### Calculated mean nearest-neighbour distance and Young's modulus for crystals that contain mercury

We calculated the mean nearest-neighbour distance and Young's modulus of 10 crystals that contain mercury with PET-OMAD-S, using UPET. The results are listed below.

\begin{tabular}{lrrr}
\hline
crystal & structure & mean nearest-neighbour distance (Å) & Young's modulus (GPa) \\
\hline
Hg3As2 & Pn-3m & 2.780 & 8 \\
KHgS & C2/m & 2.813 & 27 \\
BeHg4Te4Se & R3m & 2.651 & 36 \\
Sr3Ca3ZnAu2Hg & Amm2 & 3.139 & 37 \\
Cd2Hg2SeS3 & P3m1 & 2.547 & 40 \\
ZnCd2HgSe2S2 & P3m1 & 2.479 & 47 \\
Zn2HgTeSe2 & P3m1 & 2.493 & 53 \\
Zn2CdHgSe2S2 & P3m1 & 2.403 & 56 \\
Zn3HgSe2S2 & P3m1 & 2.398 & 67 \\
ZnCu4HgSi2Se8 & C2 & 2.363 & 70 \\
\hline
\end{tabular}

Crystals with a higher Young's modulus mostly have a smaller mean nearest-neighbour distance. The tendency does not hold for Sr3Ca3ZnAu2Hg and Hg3As2. Although Sr3Ca3ZnAu2Hg has a higher Young's modulus (37 GPa against 8 GPa), its mean nearest-neighbour distance of 3.139 Å is larger than the 2.780 Å of Hg3As2. The Young's modulus ranges from 8 GPa for Hg3As2 to 70 GPa for ZnCu4HgSi2Se8. Averaged over the 7 crystals that contain selenium, the Young's modulus is 53 GPa. For the rest it is 24 GPa.

Not all of these crystals are necessarily possible to make, and calculations of this kind cannot decide this. Some exist only on paper.